Formation energy, density and mean nearest-neighbour distance of crystals that contain niobium

This table covers 15 crystals that contain niobium. The columns give formation energy, density and mean nearest-neighbour distance, calculated with PBE using CP2K. Unlike the other columns, the mean atomic mass follows from the formula and was not calculated.

```json
[
  {"crystal": "TaNbO4", "structure": "Pmn2_1", "formation energy (eV/atom)": -2.5816, "mean atomic mass (u)": 56.31, "density (g/cm³)": 7.8, "mean nearest-neighbour distance (Å)": 1.9869},
  {"crystal": "NbW2MoO8", "structure": "Cmmm", "formation energy (eV/atom)": -2.0513, "mean atomic mass (u)": 57.04, "density (g/cm³)": 8.3, "mean nearest-neighbour distance (Å)": 1.9909},
  {"crystal": "ZrNb3O8", "structure": "C222", "formation energy (eV/atom)": -2.6132, "mean atomic mass (u)": 41.49, "density (g/cm³)": 5.4, "mean nearest-neighbour distance (Å)": 2.0361},
  {"crystal": "Ti4Nb2C3N3", "structure": "Pm", "formation energy (eV/atom)": -1.1802, "mean atomic mass (u)": 37.94, "density (g/cm³)": 6.1, "mean nearest-neighbour distance (Å)": 2.1498},
  {"crystal": "Hf2TiNbN4", "structure": "I-4m2", "formation energy (eV/atom)": -1.6070, "mean atomic mass (u)": 69.22, "density (g/cm³)": 10.5, "mean nearest-neighbour distance (Å)": 2.2036},
  {"crystal": "HfTa2NbN4", "structure": "P3m1", "formation energy (eV/atom)": -1.3290, "mean atomic mass (u)": 86.17, "density (g/cm³)": 13.1, "mean nearest-neighbour distance (Å)": 2.2067},
  {"crystal": "Nb3CN2", "structure": "C2/m", "formation energy (eV/atom)": -0.8849, "mean atomic mass (u)": 53.12, "density (g/cm³)": 8.0, "mean nearest-neighbour distance (Å)": 2.2080},
  {"crystal": "Ta2NbC3", "structure": "C2/c", "formation energy (eV/atom)": -0.6931, "mean atomic mass (u)": 81.81, "density (g/cm³)": 12.1, "mean nearest-neighbour distance (Å)": 2.2222},
  {"crystal": "ZrHfNb3CN4", "structure": "Imm2", "formation energy (eV/atom)": -1.2276, "mean atomic mass (u)": 61.65, "density (g/cm³)": 8.9, "mean nearest-neighbour distance (Å)": 2.2299},
  {"crystal": "ZrHf2Nb2N5", "structure": "Immm", "formation energy (eV/atom)": -1.4961, "mean atomic mass (u)": 70.41, "density (g/cm³)": 10.2, "mean nearest-neighbour distance (Å)": 2.2303},
  {"crystal": "Hf3Nb2N5", "structure": "R-3m", "formation energy (eV/atom)": -1.5488, "mean atomic mass (u)": 79.13, "density (g/cm³)": 11.7, "mean nearest-neighbour distance (Å)": 2.2309},
  {"crystal": "Zr4Nb2N3", "structure": "C2/m", "formation energy (eV/atom)": -1.1235, "mean atomic mass (u)": 65.86, "density (g/cm³)": 7.2, "mean nearest-neighbour distance (Å)": 2.2338},
  {"crystal": "Nb2S5", "structure": "I4/mmm", "formation energy (eV/atom)": -0.5545, "mean atomic mass (u)": 49.44, "density (g/cm³)": 2.4, "mean nearest-neighbour distance (Å)": 2.3328},
  {"crystal": "Nb4CoP", "structure": "P4/mcc", "formation energy (eV/atom)": -0.4344, "mean atomic mass (u)": 76.92, "density (g/cm³)": 8.1, "mean nearest-neighbour distance (Å)": 2.5722},
  {"crystal": "Li3NbTe4", "structure": "P-43m", "formation energy (eV/atom)": -0.7526, "mean atomic mass (u)": 78.02, "density (g/cm³)": 3.6, "mean nearest-neighbour distance (Å)": 2.7033}
]
```

On the whole, the formation energy follows the mean nearest-neighbour distance upward. One exception involves Hf3Nb2N5 and Ti4Nb2C3N3. Of the two, Hf3Nb2N5 has the larger mean nearest-neighbour distance, 2.2309 Å to 2.1498 Å. Its formation energy, at -1.5488 eV/atom, is lower than the -1.1802 eV/atom of Ti4Nb2C3N3. With PBE, calculated volumes are usually a little too large. The densities are correspondingly a little too low.